Computed substitution energy and change in volume per atom for tungsten-doped crystals

Each of the 9 tungsten-doped crystals below appears with its substitution energy and change in volume per atom. The values come from calculations with r2SCAN in the unnamed plane-wave code.

| crystal | crystal structure | defect | substitution energy (eV) | change in volume (%) |
|---|---|---|---|---|
| Sc2C | CdI2 type | W-doped, cell of 27 atoms | 1.23 | -2.82 |
| NbSi2 | P6_422 | W-doped, cell of 27 atoms | 0.86 | -1.02 |
| Ba2Nb5O9 | P4/mmm | W-doped, cell of 32 atoms | 2.11 | -0.70 |
| Ta2Nb3C5 | R-3m | W-doped, cell of 40 atoms | 1.86 | -0.36 |
| TiTaC2 | Pmmn | W-doped, cell of 32 atoms | 2.22 | 0.02 |
| Co3Mo | P6_3/mmc | W-doped, cell of 24 atoms | -0.10 | 0.04 |
| TiPt3 | Cu3Au type | W-doped, cell of 32 atoms | 3.65 | 0.28 |
| GaP | zinc blende | W-doped, cell of 32 atoms | 3.11 | 0.38 |
| CaF2 | fluorite | W-doped, cell of 24 atoms | 10.86 | 1.60 |

A larger change in volume per atom usually goes with a higher substitution energy, although the trend is not strict. Compare W-doped Co3Mo with W-doped Ba2Nb5O9: the change in volume per atom of W-doped Co3Mo, 0.04 %, exceeds that of W-doped Ba2Nb5O9, -0.70 %, yet the substitution energy of W-doped Co3Mo, -0.10 eV, is lower than the 2.11 eV of W-doped Ba2Nb5O9.